# A table of substitution energy and change in volume per atom for lithium-doped crystals

Using r2SCAN+SOC in the unnamed plane-wave code, we calculated the substitution energy and change in volume per atom of 6 lithium-doped crystals, and the results are listed below.

\begin{tabular}{lrrrr}
\hline
crystal & crystal structure & defect & substitution energy (eV) & change in volume (\%) \\
\hline
Cu2ZnSnSe4 & I-42m & Li-doped, cell of 40 atoms & -1.84 & 0.49 \\
Ag & P6\_3/mmc & Li-doped, cell of 36 atoms & -0.47 & -0.41 \\
Ba3Al3Ga2 & P6\_3/mmc & Li-doped, cell of 32 atoms & 1.41 & 1.05 \\
W & bcc & Li-doped, cell of 32 atoms & 1.60 & -0.61 \\
AlRu & CsCl type & Li-doped, cell of 32 atoms & 2.70 & -0.34 \\
PbTiO3 & P4mm & Li-doped, cell of 30 atoms & 8.30 & 0.07 \\
\hline
\end{tabular}

Of all entries, Li-doped Ba3Al3Ga2 has the largest change in volume per atom at 1.05 %, and Li-doped W has the smallest change in volume per atom at -0.61 %. Knowing the substitution energy of a crystal in this set tells you little about its change in volume per atom. Every defect is neutral. The energies count atoms as exchanged with the pure elements.